## Computed change in volume per atom and distance to the site's neighbours for point defects in crystals that contain selenium

Listed below are the change in volume per atom and distance to the site's neighbours of 12 point defects in crystals that contain selenium, as calculated with PET-OMat-S in UPET 0.3.1.

| crystal | crystal structure | defect | change in volume (%) | mean distance to neighbours (Å) |
|---|---|---|---|---|
| InCuSe2 | I-42d | 25% Si | −2.6 | 2.42 |
| SnPb5Se6 | P2/m | Al-doped, cell of 24 atoms | −2.5 | 2.69 |
| MgZnSe2 | P6_3mc | Na-doped, +1.2% biaxial strain in the (0001) plane, cell of 32 atoms | 0.9 | 2.70 |
| Cd2SeS | P3m1 | 5.56% Ag | −0.3 | 2.63 |
| KLiSe | P4/nmm | Cd-doped, cell of 48 atoms | 1.5 | 2.72 |
| FeTeSe | Pmn2_1 | 12.5% Mn | 0.4 | 2.48 |
| KNaSe | half-Heusler | P-doped, cell of 24 atoms | 0.1 | 3.17 |
| Cd3SeS2 | P3m1 | 8.33% Ga | −1.1 | 2.42 |
| GeSb2Te2Se2 | R-3m | Br-doped, cell of 28 atoms | 5.1 | 3.27 |
| Hg4SeS3 | P-43m | Bi-doped, cell of 32 atoms | 2.9 | 2.83 |
| NaCrSe2 | R-3m | Sb-doped, cell of 28 atoms | 1.6 | 2.68 |
| Mg3ZnSe4 | R-3m | 6.25% Br | 1.0 | 2.90 |

With distance to the site's neighbours values of 2.69 Å and 2.68 Å, Al-doped SnPb5Se6 and Sb-doped NaCrSe2 are almost alike in this respect. Their change in volume per atom, however, differs clearly, at −2.5 % and 1.6 %. Sorting by distance to the site's neighbours brings out a trend: the change in volume per atom is mostly larger where the distance to the site's neighbours is larger, even if not in every case. Against this tendency, P-doped KNaSe has a larger distance to the site's neighbours than Sb-doped NaCrSe2 (3.17 Å against 2.68 Å) but a smaller change in volume per atom (0.1 % against 1.6 %).